Calculated values: density of states near the Fermi level and substitution energy of point defects in crystals that contain nitrogen

The table lists the calculated density of states near the Fermi level and substitution energy of 8 point defects in crystals that contain nitrogen, obtained with LDA in the unnamed code.

```
crystal    crystal structure                             defect  DOS within 0.4 eV of the Fermi level (states/eV per atom)  substitution energy (eV)
Al2Ga4PN5               P3m1         Sn-doped, cell of 48 atoms                                                        0.1                       4.6
Ti6C5N                  C2/m          S-doped, cell of 36 atoms                                                        0.2                      -0.3
Zr2NbMoN4               Pmm2         Pb-doped, cell of 32 atoms                                                        0.4                       4.4
CuC2S2N2                   –  Li-doped, sheet, cell of 35 atoms                                                        0.3                      -1.6
Nb2CN                   R-3m         Sb-doped, cell of 28 atoms                                                        0.3                       5.8
Hf4CN2                I4/mmm          S-doped, cell of 35 atoms                                                        0.4                       1.9
TaCr3CN3                P3m1          P-doped, cell of 32 atoms                                                        0.5                       0.6
MoN                   P6_3mc         In-doped, cell of 32 atoms                                                        0.4                       4.1
```

Among these crystals, Sb-doped Nb2CN has the highest substitution energy, at 5.8 eV, and Li-doped CuC2S2N2 the lowest substitution energy, at -1.6 eV. The data show no clear connection between the substitution energy and the density of states near the Fermi level. Averaged over the 5 crystals that contain carbon, the substitution energy is 1.3 eV. The remaining crystals average 4.4 eV.

The defects considered are neutral, and the pure elements serve as the reservoirs for exchanged atoms.